Project table of iodine-doped crystals with substitution energy, distance to the site's neighbours and change in volume per atom

The table below lists the substitution energy, distance to the site's neighbours and change in volume per atom of 13 iodine-doped crystals, all calculated with r2SCAN+D3(BJ) in the unnamed code.

| crystal | crystal structure | defect | substitution energy (eV) | mean distance to neighbours (Å) | change in volume (%) |
|---|---|---|---|---|---|
| MoS2 | R3m | I-doped, cell of 48 atoms | 2.4 | 2.77 | 2.36 |
| GaS | P6_3/mmc | I-doped, cell of 32 atoms | 2.2 | 2.81 | 2.87 |
| V2Se | P4/nmm | I-doped, cell of 24 atoms | 1.7 | 2.79 | 3.81 |
| GeS2 | P4_2/nmc | I-doped, cell of 24 atoms | 1.6 | 2.71 | 5.88 |
| Hf2PtS6 | P-3m1 | I-doped, cell of 36 atoms | 1.2 | 2.93 | 2.11 |
| BiSb3Te5Se | R3m | I-doped, cell of 40 atoms | 0.7 | 3.22 | 1.46 |
| HfSeS | P-3m1 | I-doped, cell of 48 atoms | 0.6 | 2.93 | 0.69 |
| PtTe2 | CdI2 type | I-doped, cell of 27 atoms | 0.5 | 2.85 | 1.37 |
| TaS2 | P6_3/mmc | I-doped, cell of 24 atoms | 0.4 | 2.85 | 3.89 |
| Ta2Se3S | P3m1 | I-doped, cell of 24 atoms | 0.0 | 2.86 | 2.43 |
| InSb3Te6 | R3m | I-doped, cell of 40 atoms | -0.1 | 3.21 | 1.40 |
| SiTe2 | CdI2 type | I-doped, cell of 54 atoms | -0.7 | 2.99 | 0.75 |
| Zr2TeSe2S | P3m1 | I-doped, cell of 48 atoms | -0.8 | 2.98 | -0.30 |

The substitution energy ranges from -0.8 eV for I-doped Zr2TeSe2S up to 2.4 eV for I-doped MoS2. There is a rough trend in the table: a higher substitution energy mostly comes with a smaller distance to the site's neighbours. Take I-doped BiSb3Te5Se (substitution energy 0.7 eV, distance to the site's neighbours 3.22 Å) and I-doped Ta2Se3S (substitution energy 0.0 eV, distance to the site's neighbours 2.86 Å). The first has the higher substitution energy, but its distance to the site's neighbours is larger, which goes against the trend. I-doped Hf2PtS6 and I-doped PtTe2 likewise do not follow the tendency. Although I-doped Hf2PtS6 has the higher substitution energy of the two (1.2 eV versus 0.5 eV), I-doped Hf2PtS6 has a larger distance to the site's neighbours, with 2.93 Å versus 2.85 Å for I-doped PtTe2. For the 5 entries that contain tellurium, the mean substitution energy comes to -0.1 eV. For all other entries it is 1.3 eV.